### Calculated band gap, ionisation energy, mean nearest-neighbour distance and electron affinity of films with (11-20) faces

Each row of the table is one of 12 films with (11-20) faces. The columns give the band gap, ionisation energy, mean nearest-neighbour distance and electron affinity. These are results of r2SCAN calculations in VASP 6.6.1.

| crystal | crystal structure | film | band gap (eV) | ionisation energy (eV) | mean nearest-neighbour distance (Å) | electron affinity (eV) |
|---|---|---|---|---|---|---|
| ZnCdTe2(11-20) | P3m1 | 4.4 Å | 2.874 | 5.853 | 2.6209 | 2.98 |
| InAlN2(11-20) | R3m | 6.6 Å | 1.298 | 5.389 | 1.8968 | 4.09 |
| CdZnS2(11-20) | R3m | 9.9 Å | 2.342 | 6.213 | 2.3511 | 3.87 |
| InBSb2(11-20) | P3m1 | 8.1 Å | 0.376 | 4.622 | 2.4110 | 4.25 |
| MgZnTe2(11-20) | P3m1 | 8.8 Å | 2.764 | 5.866 | 2.6447 | 3.10 |
| ZnGeN2(11-20) | R3m | 4.8 Å | 0.784 | 5.766 | 1.8237 | 4.98 |
| GdInN2(11-20) | R-3m | 3.5 Å | 0.493 | 3.658 | 2.1437 | 3.17 |
| ZnHgSeS(11-20) | R3m | 6.0 Å | 1.725 | 5.918 | 2.3876 | 4.19 |
| MgS2(11-20) | R-3m | 7.9 Å | 1.569 | 5.413 | 2.2252 | 3.84 |
| MgCdTe2(11-20) | R3m | 6.9 Å | 2.335 | 5.729 | 2.7610 | 3.39 |
| MgGeN2(11-20) | R3m | 9.6 Å | 1.065 | 5.044 | 1.8530 | 3.98 |
| AlGa2Sb3(11-20) | P3m1 | 6.6 Å | 0.248 | 4.917 | 2.6539 | 4.67 |

- The electron affinity ranges from 2.98 eV for ZnCdTe2(11-20) to 4.98 eV for ZnGeN2(11-20).
- As a rule, a larger band gap goes with a smaller electron affinity in this table.
- An exception is ZnHgSeS(11-20). Its band gap of 1.725 eV is larger than the 0.493 eV of GdInN2(11-20). Its electron affinity of 4.19 eV is larger than the 3.17 eV of GdInN2(11-20).
- 3 crystals in the table contain tellurium. Their mean electron affinity is 3.16 eV. The mean for the others is 4.12 eV.